In the table, 8 crystals of space group Pc are given with their Debye temperature, Young's modulus, Poisson's ratio and longitudinal speed of sound, which were obtained from PET-MAD-S 1.6 calculations in UPET.

| crystal | elastic Debye temperature (K) | Young's modulus (GPa) | Poisson's ratio | longitudinal speed of sound (km/s) |
|---|---|---|---|---|
| TaNbN2 | 650.71 | 526 | 0.181 | 7.038 |
| Mg2SiGeN4 | 761.77 | 252 | 0.247 | 8.899 |
| ZrWSe4 | 248.02 | 86 | 0.342 | 4.253 |
| Nb2AsN | 446.59 | 210 | 0.251 | 5.825 |
| HfNbO4 | 503.84 | 249 | 0.314 | 6.496 |
| CdCu2SnSe2S2 | 239.44 | 59 | 0.344 | 4.168 |
| HfWSe4 | 245.70 | 96 | 0.331 | 4.105 |
| Zn2GeSnN4 | 521.55 | 215 | 0.278 | 6.564 |

Among the listed crystals, the Poisson's ratio is highest for CdCu2SnSe2S2, at 0.344, and lowest for TaNbN2, at 0.181. Crystals with a higher Young's modulus tend to have a lower Poisson's ratio. HfNbO4 and Nb2AsN go against this. Although the Young's modulus of HfNbO4 (249 GPa) is higher than that of Nb2AsN (210 GPa), a higher Poisson's ratio is obtained for HfNbO4: 0.314 against 0.251. Mg2SiGeN4 and HfNbO4 have nearly the same Young's modulus (252 GPa and 249 GPa) but clearly different Poisson's ratio values (0.247 and 0.314).